### Calculated change in volume per atom and distance to the site's neighbours of point defects in crystals that contain lithium

The change in volume per atom and distance to the site's neighbours given here for 8 point defects in crystals that contain lithium come from PBEsol calculations in VASP 6.6.1.

| crystal | crystal structure | defect | change in volume (%) | mean distance to neighbours (Å) |
|---|---|---|---|---|
| Na2LiF4 | spinel | 12.5% In | -0.2 | 2.093 |
| Li2O | antifluorite | 6.25% Cd | 12.4 | 2.251 |
| LiTeH | Pmc2_1 | 25% P | -16.9 | 1.443 |
| LiBr | rock salt | Te-doped, cell of 32 atoms | 2.0 | 2.827 |
| LiIO3 | P6_3 | 16.7% N | -1.2 | 2.090 |
| LiTiO2 | R-3m | 25% Bi | 13.9 | 2.282 |
| LiH | R-3m | Mn-doped, −2.4% biaxial strain in the (111) plane, cell of 54 atoms | -0.6 | 1.711 |
| Li2WSnO6 | R3 | Hg-doped, cell of 40 atoms | 3.7 | 2.181 |

The distance to the site's neighbours is largest for Te-doped LiBr and smallest for LiTeH with 25% P, at 2.827 Å and 1.443 Å. Where the change in volume per atom is larger, the distance to the site's neighbours is mostly larger as well. Li2O with 6.25% Cd and Te-doped LiBr run against the tendency. Li2O with 6.25% Cd has the larger change in volume per atom, 12.4 % against 2.0 %, yet the smaller distance to the site's neighbours, 2.251 Å against 2.827 Å.